Calculated band gaps for crystals of space group P1

For 8 crystals of space group P1 we calculated the band gaps with PBEsol in VASP, and the table collects those values. One thing to keep in mind: the structures were relaxed beforehand with a different method, PBE. You get the mean atomic mass straight from the formula, so it isn't a calculated result.

| crystal | band gap (eV) | mean atomic mass (u) |
|---|---|---|
| ScAlGa6O12 | 2.41 | 34.1 |
| Na3LiFe4O8 | 1.41 | 26.7 |
| Zr3HfS8 | 0.69 | 59.1 |
| In2CuSe3Br | 0.51 | 87.1 |
| Na3LiFe4S8 | 0.49 | 34.7 |
| Na3LiFe4Se8 | 0.44 | 58.2 |
| Ta5NbC2N | 0.00 | 115.1 |
| Ta5NbCN2 | 0.00 | 115.3 |

A crystal with a larger band gap here usually has a lower mean atomic mass, though it isn't a strict rule. Against the trend, Zr3HfS8 has a larger band gap than Na3LiFe4S8, 0.69 eV against 0.49 eV, and a mean atomic mass that is higher, 59.1 u against 34.7 u. Look at Na3LiFe4O8 1.41 eV, Na3LiFe4S8 0.49 eV, Na3LiFe4Se8 0.44 eV. Going down the group, the band gap falls every time.